What follows are the calculated maximum atomic spin moment, change in volume per atom, density of states near the Fermi level and distance to the site's neighbours of 8 point defects in crystals that contain cobalt. The method was PBE, and the program was the unnamed code.

| crystal | crystal structure | defect | max. spin moment of an atom (μB) | change in volume (%) | DOS within 0.4 eV of the Fermi level (states/eV per atom) | mean distance to neighbours (Å) |
|---|---|---|---|---|---|---|
| TiAl2CoPt2 | Amm2 | W-doped, cell of 36 atoms | 0.5 | 0.134 | 0.70 | 2.760 |
| Mn3Co3Sn2 | Amm2 | 8.33% Ti | 2.6 | 1.334 | 1.08 | 2.744 |
| Fe3Co2Ni | P4/mmm | 25% Pt | 2.8 | 1.521 | 0.89 | 2.602 |
| Al6CoRh3Ru2 | Pmmm | 16.7% Fe | 1.7 | -0.604 | 0.42 | 2.577 |
| Fe7Co4Ni3 | P4/mmm | 7.14% Mn | 3.2 | 0.762 | 0.93 | 2.574 |
| FeCo | C2/m | 25% Ni | 2.7 | 0.227 | 0.92 | 2.478 |
| Fe3Co5Pt2 | P4/mmm | 8.33% Ga | 2.8 | 0.098 | 0.85 | 2.473 |
| Al4Co3Ni | Im-3m | Mn-doped, cell of 32 atoms | 0.3 | -0.061 | 0.57 | 2.459 |

In most cases, the crystals with the larger change in volume per atom also show the higher density of states near the Fermi level. Fe3Co2Ni with 25% Pt and Fe7Co4Ni3 with 7.14% Mn break the pattern. The change in volume per atom of Fe3Co2Ni with 25% Pt, 1.521 %, is larger than the 0.762 % of Fe7Co4Ni3 with 7.14% Mn. Even so, its density of states near the Fermi level is lower: 0.89 states/eV per atom against 0.93 states/eV per atom. Crystals that contain aluminium number 3 here. They have a mean change in volume per atom of -0.177 %, while the others have one of 0.788 %. The change in volume per atom is largest for Fe3Co2Ni with 25% Pt (1.521 %) and smallest for Al6CoRh3Ru2 with 16.7% Fe (-0.604 %).